## Band gap, ionisation energy and electron affinity of sheets that contain tellurium

I calculated the band gap, ionisation energy and electron affinity of 8 sheets that contain tellurium with vdW-DF-cx, using SIESTA, and the table lists the results. Before these calculations I relaxed the crystal structures with a different method, PBE+D3(BJ).

| crystal | form | band gap (eV) | ionisation energy (eV) | electron affinity (eV) |
|---|---|---|---|---|
| MnBi2Te4 | turned 180°, Te over Te | 0.684 | 4.571 | 3.9 |
| Sb2Te3 | single layer | 0.846 | 4.997 | 4.2 |
| Bi2Te2Se | parallel, Te over Se | 0.545 | 5.137 | 4.6 |
| Sc2Te3 | 3 layers | 0.298 | 5.183 | 4.9 |
| BiSbTeSe2 | single layer | 0.975 | 5.745 | 4.8 |
| Ga2TeSe | 2 layers | 1.098 | 4.965 | 3.9 |
| Bi2Te3 | single layer | 1.147 | 5.404 | 4.3 |
| MoTeS | 2 layers | 0.833 | 5.836 | 5.0 |

On the whole, the ionisation energy is higher where the electron affinity is larger. Bi2Te2Se has a larger electron affinity than Bi2Te3 (4.6 eV against 4.3 eV), yet its ionisation energy is lower: 5.137 eV against 5.404 eV.